### Crystals that contain silicon: maximum atomic spin moments

We ran BLYP calculations in SIESTA on 9 crystals that contain silicon, and what you see in the table are the resulting maximum atomic spin moments. The structures weren't relaxed again. They had been relaxed with PBE before. Keep in mind that the mean atomic mass comes from the formula, not from the calculations.

| crystal | structure | max. spin moment of an atom (μB) | mean atomic mass (u) |
|---|---|---|---|
| Co2Pt2SiGe | Pm | 0.82 | 101.5 |
| V4Co2Ni2SiGe3 | Fmm2 | 0.68 | 57.1 |
| Co2Ni2SiGe | Pm | 0.51 | 56.0 |
| YTiSi | P4/nmm | 0.00 | 55.0 |
| V2CoNiSiGe | I2_12_12_1 | 0.50 | 53.4 |
| V4Co2Ni2Si3Ge | Fmm2 | 0.59 | 49.7 |
| CrCo2Si | Heusler | 2.02 | 49.5 |
| V2CoNiSi2 | P-4m2 | 0.42 | 45.9 |
| VNi2RuSi8 | P4/mmm | 1.22 | 41.2 |

Knowing the maximum atomic spin moment of a crystal in this table doesn't really tell you much about its mean atomic mass. The maximum atomic spin moment spans from 0.00 μB for YTiSi up to 2.02 μB for CrCo2Si.